Calculated outward shift of the neighbours and density of states near the Fermi level of point defects in crystals that contain tantalum

For 11 point defects in crystals that contain tantalum, the outward shift of the neighbours and density of states near the Fermi level were calculated with VASP 6.6.1 at the PBE level. The results are given in the table.

\begin{tabular}{lrrrr}
\hline
crystal & crystal structure & defect & mean outward shift of neighbours (Å) & DOS within 0.4 eV of the Fermi level (states/eV per atom) \\
\hline
TiTaSi4 & F222 & Ti-on-Ta antisite, cell of 36 atoms & -0.03 & 0.285 \\
TaN & P-62m & N vacancy, cell of 35 atoms & -0.02 & 0.193 \\
Hf2TaNbC4 & P2/m & Ta-on-Nb antisite, cell of 32 atoms & -0.01 & 0.286 \\
ZrTaCN & P3m1 & C-on-N antisite, cell of 36 atoms & -0.01 & 0.229 \\
Hf2TaNbN4 & P3m1 & N vacancy (next to 3 Hf and 3 Ta), cell of 31 atoms & 0.00 & 0.310 \\
TaVC2 & R-3m & Ta vacancy, cell of 27 atoms & 0.01 & 0.389 \\
Ti2TaAl11Ni2 & P4mm & Ni vacancy (next to 12 Al), cell of 31 atoms & 0.02 & 0.437 \\
TaNbC2 & R-3m & Nb vacancy, cell of 31 atoms & 0.04 & 0.324 \\
Ta2VC3 & P-3m1 & Ta-on-V antisite, cell of 24 atoms & 0.04 & 0.389 \\
TaNbCN & R3m & Ta vacancy, cell of 27 atoms & 0.06 & 0.324 \\
TaSiC2 & P3m1 & Si vacancy (site 1 of 2), cell of 31 atoms & 0.22 & 0.364 \\
\hline
\end{tabular}

Crystals with a higher density of states near the Fermi level tend to have a larger outward shift of the neighbours as well. The Ta vacancy in TaVC2 goes against this: its density of states near the Fermi level is higher than that of the Ta vacancy in TaNbCN (0.389 states/eV per atom against 0.324 states/eV per atom), yet its outward shift of the neighbours is smaller (0.01 Å against 0.06 Å). The largest outward shift of the neighbours in the table is found for the Si vacancy in TaSiC2 (0.22 Å), and the smallest for the Ti-on-Ta antisite in TiTaSi4 (-0.03 Å).